### Maximum gap near the Fermi level and maximum atomic spin moment of point defects in crystals that contain selenium

Below are the maximum gap near the Fermi level and maximum atomic spin moment of 12 point defects in crystals that contain selenium. The values come from LDA calculations done in SIESTA, not from measurement. The geometries used here come from an earlier relaxation with PBEsol.

| crystal | crystal structure | defect | max. gap near the Fermi level (eV) | max. spin moment of an atom (μB) |
|---|---|---|---|---|
| Zn3Cd3SeS5 | P3m1 | Cd vacancy (site 1 of 3), cell of 35 atoms | 1.1 | 0.0 |
| Ga2CdSe4 | I-4 | Cd vacancy, +3% biaxial strain in the (001) plane, cell of 34 atoms | 1.3 | 0.0 |
| Zn3SeS2 | R3m | Zn vacancy (site 1 of 6), cell of 35 atoms | 1.6 | 0.0 |
| Al2SeS | – | 4.17% Cd, sheet | 1.5 | 0.2 |
| Al2CdSe4 | spinel | 3.12% As | 1.2 | 0.3 |
| MgCdSeS | Pmm2 | P-doped, cell of 32 atoms | 1.2 | 0.4 |
| Zn4CdSe4S | R3m | Sb-doped, cell of 30 atoms | 0.9 | 0.5 |
| Zn2SeS | R3m | Bi-doped, cell of 28 atoms | 1.5 | 0.5 |
| SrLi4Se2Br2 | P4/mmm | Sb-doped, cell of 36 atoms | 0.9 | 0.6 |
| TaCu2AgSe4 | P-42m | Mo-doped, cell of 32 atoms | 1.0 | 0.7 |
| WTeSe | – | W-on-Te antisite, sheet, cell of 36 atoms | 0.9 | 1.0 |
| TiSeS | – | 14.3% Fe, sheet | 0.3 | 1.4 |

The 5 crystals that contain cadmium have a mean maximum atomic spin moment of 0.2 μB, the others one of 0.6 μB. In most cases, the crystal with the larger maximum gap near the Fermi level has the smaller maximum atomic spin moment. Compare Bi-doped Zn2SeS and the Cd vacancy in Zn3Cd3SeS5: Bi-doped Zn2SeS has a larger maximum gap near the Fermi level, 1.5 eV against 1.1 eV, and still its maximum atomic spin moment of 0.5 μB is larger than the 0.0 μB of the Cd vacancy in Zn3Cd3SeS5.